Band gap, volume per atom and static permittivity in crystals that contain nitrogen, computed values

Below are band gap, volume per atom and static permittivity for 6 crystals that contain nitrogen. All numbers come from PBE+D3(BJ)-ATM calculations run in the unnamed plane-wave code.

| crystal | structure | band gap (eV) | volume per atom (Å³) | static relative permittivity |
|---|---|---|---|---|
| BN | wurtzite | 5.202 | 5.89 | 6.82 |
| AlN | wurtzite | 4.190 | 10.45 | 8.62 |
| AlN | P6_3/mmc | 3.425 | 9.76 | 22.09 |
| GaN | wurtzite | 1.829 | 11.55 | 10.56 |
| GaN | zinc blende | 1.653 | 11.56 | 10.68 |
| Y2InN3 | P-3m1 | 1.326 | 13.86 | 43.33 |

In general, the static permittivity falls as the band gap rises, with a few departures. Not every pair fits. AlN (P6_3/mmc) has 3.425 eV for the band gap and GaN (wurtzite) has 1.829 eV, but the static permittivity of AlN (P6_3/mmc) (22.09) is higher than that of GaN (wurtzite) (10.56). Between BN (6.82) and Y2InN3 (43.33) lies the whole spread of static permittivity in this table.